### Calculated values of defect formation energy and gap between filled and empty levels across carbon vacancies

The data set covers 10 carbon vacancies. For each of them the defect formation energy and gap between filled and empty levels were calculated in VASP with PBEsol, and the results are listed in the table.

```
crystal	crystal structure	defect	defect formation energy (eV)	gap between filled and empty levels (eV)
SnC	I-4m2	C vacancy, −1.5% biaxial strain in the (001) plane, cell of 31 atoms	1.985	0.12
Si5SnC6	P3m1	C vacancy (site 5 of 6), cell of 47 atoms	3.697	0.02
SiSnC2	P3m1	C vacancy (next to 3 Si and 1 Sn), cell of 35 atoms	2.712	0.00
Si2CO6	C2	C vacancy, cell of 35 atoms	10.005	0.83
SiC	P3m1	C vacancy (site 5 of 5), cell of 39 atoms	3.879	0.15
GeC	R3m	C vacancy (site 5 of 5), cell of 29 atoms	3.220	0.00
Si2C3	R3m	C vacancy (site 1 of 6), cell of 39 atoms	3.429	0.19
SiSnC	P3m1	C vacancy (next to 1 Si), cell of 23 atoms	0.268	0.00
LaLuCO	R3m	C vacancy, cell of 27 atoms	-0.157	0.00
HfSiC2	P3m1	C vacancy (site 4 of 6), cell of 35 atoms	1.531	0.00
```

In general, the defect formation energy follows the gap between filled and empty levels: where the gap between filled and empty levels is larger, the defect formation energy is usually higher too. Set against the C vacancy in GeC, the C vacancy in SnC breaks the pattern: with 0.12 eV its gap between filled and empty levels is larger than the 0.00 eV of the C vacancy in GeC, but with 1.985 eV its defect formation energy is lower than the 3.220 eV of the C vacancy in GeC. Every defect is treated as neutral, and its energy is given for the exchange of atoms with the pure elements.